### Calculated mean nearest-neighbour distance, elastic constant C13 and bulk modulus of crystals of space group P4/mmm

The table below lists the calculated mean nearest-neighbour distance, elastic constant C13 and bulk modulus of 14 crystals of space group P4/mmm. All values were obtained with PET-OMat-S in UPET.

```
crystal     mean nearest-neighbour distance (Å)  C13 (GPa)  bulk modulus (GPa)
TaWC2                                    2.2101        176               339.7
TaRu                                     2.7574        192               246.1
Zr2CN                                    2.3251        106               231.1
TaNbCo6                                  2.5723        165               212.4
AlInPt5                                  2.6162        152               174.8
FeCo2Pd                                  2.5878        134               169.3
NiCu2Ru                                  2.5437        147               165.6
Fe5Cu4Pt                                 2.5698        129               159.3
CoPtSi4                                  2.3600        130               150.8
AuPd2Sn                                  2.8778        127               134.1
MoSeO2                                   2.0580         22               120.7
InPd2Sn                                  2.8890         91               100.0
Ba2MgHgO4                                2.1984         27                51.3
Cs2HgPbBr6                               3.0932         11                19.4
```

Among these crystals, TaWC2 has the highest bulk modulus at 339.7 GPa, while Cs2HgPbBr6 has the lowest at 19.4 GPa. Crystals with a higher elastic constant C13 tend to have a higher bulk modulus as well. Compare NiCu2Ru with Zr2CN. The elastic constant C13 is higher for NiCu2Ru (147 GPa against 106 GPa), but the bulk modulus of NiCu2Ru is lower (165.6 GPa against 231.1 GPa). Averaged over the 3 crystals that contain tantalum, the bulk modulus is 266.1 GPa, compared with 134.2 GPa for the remaining ones.